Below are the lattice thermal conductivity at 300 K and elastic constant C11 for 11 crystals with the zinc-blende structure. All values were calculated with PET-MAD-S 1.6 using UPET 0.3.1.

| crystal | lattice thermal conductivity at 300 K (W/(m K)) | C11 (GPa) |
|---|---|---|
| InAs | 24.22 | 74.41 |
| MgO | 111.36 | 151.50 |
| CdTe | 5.81 | 42.73 |
| BeS | 162.95 | 156.07 |
| MgSe | 26.55 | 60.29 |
| AlN | 298.33 | 292.27 |
| GaN | 222.00 | 273.92 |
| SiGe | 141.08 | 123.86 |
| ZnTe | 28.69 | 67.92 |
| AlP | 116.21 | 122.40 |
| SiC | 464.32 | 355.71 |

A higher elastic constant C11 mostly goes with a higher lattice thermal conductivity at 300 K in this table. The tendency does not hold for InAs and MgSe: InAs has the higher elastic constant C11, 74.41 GPa against 60.29 GPa, but a lower lattice thermal conductivity at 300 K, 24.22 W/(m K) against 26.55 W/(m K). Looking at the lattice thermal conductivity at 300 K column, the highest value belongs to SiC (464.32 W/(m K)) and the lowest to CdTe (5.81 W/(m K)).